Here I collect 11 crystals of space group R-3m that contain bismuth together with their elastic constant C13, lattice parameter a and entropy at 298 K. All values come from my own PBEsol calculations in VASP 6.6.1.

| crystal | C13 (GPa) | a (Å) | entropy at 298 K (J/(K·mol of atoms)) |
|---|---|---|---|
| NaBiS2 | 26 | 4.0132 | 36.6 |
| RbBiS2 | 28 | 4.1201 | 40.7 |
| LiBiSe2 | 25 | 4.0795 | 41.0 |
| NaBiSe2 | 23 | 4.1676 | 43.2 |
| TlBiS2 | 35 | 4.0851 | 44.7 |
| Bi4Se3 | 31 | 4.2628 | 49.1 |
| TlBiSe2 | 32 | 4.2404 | 50.9 |
| Bi4Te3 | 30 | 4.4401 | 52.1 |
| InBiTe2 | 29 | 4.4945 | 52.3 |
| TlBiTe2 | 26 | 4.5008 | 54.8 |
| Bi | 27 | 4.5278 | 55.7 |

At one end of the range in entropy at 298 K stands Bi with 55.7 J/(K·mol of atoms), at the other NaBiS2 with 36.6 J/(K·mol of atoms). Broadly, I see entropy at 298 K and lattice parameter a rising and falling together here, in the sense that a higher entropy at 298 K tends to come with a larger lattice parameter a. I would point to LiBiSe2 and RbBiS2 as a case that goes against this. Although LiBiSe2 has the higher entropy at 298 K (41.0 J/(K·mol of atoms), compared with 40.7 J/(K·mol of atoms)), its lattice parameter a (4.0795 Å) is smaller than that of RbBiS2 (4.1201 Å). Going down the group in the series TlBiS2 44.7 J/(K·mol of atoms), TlBiSe2 50.9 J/(K·mol of atoms), TlBiTe2 54.8 J/(K·mol of atoms), the entropy at 298 K rises at every step.